What follows is a table of 14 crystals of space group R3. The band gap and mean nearest-neighbour distance in it were calculated at the r2SCAN+D3(BJ) level with VASP 6.6.1. The mean atomic mass isn't a calculated result. It follows directly from the chemical formula.

```json
[
  {"crystal": "Sn3Se4S2", "mean atomic mass (u)": 81.8, "band gap (eV)": 1.2, "mean nearest-neighbour distance (Å)": 2.6386},
  {"crystal": "YSbI6", "mean atomic mass (u)": 121.5, "band gap (eV)": 2.8, "mean nearest-neighbour distance (Å)": 3.0261},
  {"crystal": "SbAsI6", "mean atomic mass (u)": 119.8, "band gap (eV)": 2.2, "mean nearest-neighbour distance (Å)": 2.8579},
  {"crystal": "Hf3Se5S", "mean atomic mass (u)": 106.9, "band gap (eV)": 0.9, "mean nearest-neighbour distance (Å)": 2.6035},
  {"crystal": "TiSn2Se3S3", "mean atomic mass (u)": 68.7, "band gap (eV)": 0.3, "mean nearest-neighbour distance (Å)": 2.5265},
  {"crystal": "Ag6AsPS6", "mean atomic mass (u)": 67.5, "band gap (eV)": 1.3, "mean nearest-neighbour distance (Å)": 2.3023},
  {"crystal": "ScAlCl6", "mean atomic mass (u)": 35.6, "band gap (eV)": 4.2, "mean nearest-neighbour distance (Å)": 2.3459},
  {"crystal": "VS6N2", "mean atomic mass (u)": 30.1, "band gap (eV)": 0.0, "mean nearest-neighbour distance (Å)": 1.7603},
  {"crystal": "TiTaSnS6", "mean atomic mass (u)": 60.0, "band gap (eV)": 0.0, "mean nearest-neighbour distance (Å)": 2.4337},
  {"crystal": "SnPbI6", "mean atomic mass (u)": 135.9, "band gap (eV)": 1.0, "mean nearest-neighbour distance (Å)": 2.9307},
  {"crystal": "VP2S6", "mean atomic mass (u)": 33.9, "band gap (eV)": 0.0, "mean nearest-neighbour distance (Å)": 2.0665},
  {"crystal": "SnBiPS6", "mean atomic mass (u)": 61.2, "band gap (eV)": 0.8, "mean nearest-neighbour distance (Å)": 2.3490},
  {"crystal": "MgZnSn2O6", "mean atomic mass (u)": 42.3, "band gap (eV)": 2.5, "mean nearest-neighbour distance (Å)": 2.0201},
  {"crystal": "BSbN2", "mean atomic mass (u)": 40.1, "band gap (eV)": 2.9, "mean nearest-neighbour distance (Å)": 1.6023}
]
```

Sorting by band gap doesn't put the mean atomic mass values in any recognisable order for this table. If you take the 8 entries that contain sulfur, their band gap averages 0.6 eV. For the others the average is 2.6 eV.